We collect here the surface energy and ionisation energy of 11 films with (001) faces that contain phosphorus. Each value was computed with PBEsol using GPAW 26.7.0.

| crystal | crystal structure | film | surface energy (J/m²) | ionisation energy (eV) |
|---|---|---|---|---|
| PtP2(001) | Pa-3 | 5.7 Å | 1.4 | 5.44 |
| CuP2(001) | P2_1/c | 13.7 Å | 1.3 | 5.30 |
| AgP2(001) | P2_1/c | 10.7 Å | 1.1 | 5.18 |
| Li4PH(001) | I4_1/a | 12.1 Å | 0.7 | 3.36 |
| Cd2P3I(001) | C2/c | 7.4 Å | 0.7 | 4.80 |
| Hg2P3Cl(001) | C2/c | 11.2 Å | 0.6 | 5.15 |
| ZnP2(001) | P4_12_12 | 9.2 Å | 0.6 | 5.07 |
| Na3AlP2(001) | Ibam | 4.5 Å | 0.5 | 2.89 |
| AlPO4(001) | P2_1 | 4.5 Å | 0.5 | 8.27 |
| Ba5P4(001) | Pnma | 8.4 Å | 0.4 | 2.20 |
| Pb2P2S7(001) | C2 | 21.8 Å | 0.1 | 5.77 |

The ionisation energy ranges from 2.20 eV for Ba5P4(001) to 8.27 eV for AlPO4(001). The table shows no clear relation between the surface energy and the ionisation energy.